# Calculated formation energy and net spin moment per atom of crystals of four elements

We calculate the formation energy and net spin moment per atom of 11 crystals of four elements with PBE+U, using VASP, and collect the results in the table below.

```
crystal             formation energy (eV/atom)  net moment per atom (μB)
MnNiPb2O5 (Ima2)                        -1.380                     0.556
Cs5RbMn2O5 (Cm)                         -1.470                     0.000
MnCrCu2O4 (C2/c)                        -1.501                     0.875
SrCrCo4O7 (Cmc2_1)                      -1.764                     0.154
Sr4FeRuO8 (Cmmm)                        -2.581                     0.000
Mn3PO4F3 (R3)                           -2.585                     0.000
Sr3V2PbO9 (P-62c)                       -2.687                     0.000
Mg6MnNiO8 (P4/mmm)                      -2.696                     0.188
LiMnCdF6 (C2/c)                         -2.790                     0.444
RbTa2MnO7 (Pmc2_1)                      -2.822                     0.364
Sr3FeSi5O14 (P1)                        -3.196                     0.174
```

The mean net spin moment per atom is 0.082 μB for the 4 crystals that contain strontium and 0.347 μB for the rest. In this table the net spin moment per atom does not follow the formation energy in any clear way.